# A comparison of work function and density of states near the Fermi level among films with (110) faces

The table below lists the work function and density of states near the Fermi level of 12 films with (110) faces, calculated with WC in SIESTA. Before these calculations, all structures were relaxed with a different method, PBE.

| crystal | crystal structure | film | work function (eV) | DOS within 0.2 eV of the Fermi level (states/eV per atom) |
|---|---|---|---|---|
| TiTaSi4(110) | F222 | 8.3 Å | 4.034 | 0.55 |
| Li2LuMg(110) | Heusler | 7.5 Å | 2.760 | 1.06 |
| Lu2Ti3H10(110) | – | 8 Å, Lu at the surface | 1.348 | 0.47 |
| HfTaSi(110) | Fmmm | 4.5 Å | 3.829 | 0.75 |
| FeCo(110) | CsCl type | 8.0 Å | 4.741 | 0.68 |
| TiNbCN(110) | P4/mmm | 6.6 Å | 3.344 | 0.39 |
| Al5Ni3Cu2(110) | P4/mmm | 4.1 Å | 4.532 | 0.42 |
| HfReTe2S2(110) | Imm2 | 15.8 Å | 4.654 | 0.34 |
| TiN(110) | rock salt | 10.5 Å | 2.952 | 0.45 |
| NbNiSi(110) | half-Heusler | 6.0 Å | 4.373 | 0.56 |
| CuPt3(110) | Pmmm | 6.8 Å | 5.757 | 1.61 |
| WMo(110) | P4/mmm | 6.7 Å | 4.650 | 1.03 |

The density of states near the Fermi level ranges from 0.34 states/eV per atom for HfReTe2S2(110) to 1.61 states/eV per atom for CuPt3(110). Knowing the density of states near the Fermi level of a crystal in this set tells us little about its work function. The 4 crystals that contain titanium have a mean density of states near the Fermi level of 0.47 states/eV per atom, compared with 0.81 states/eV per atom for the rest.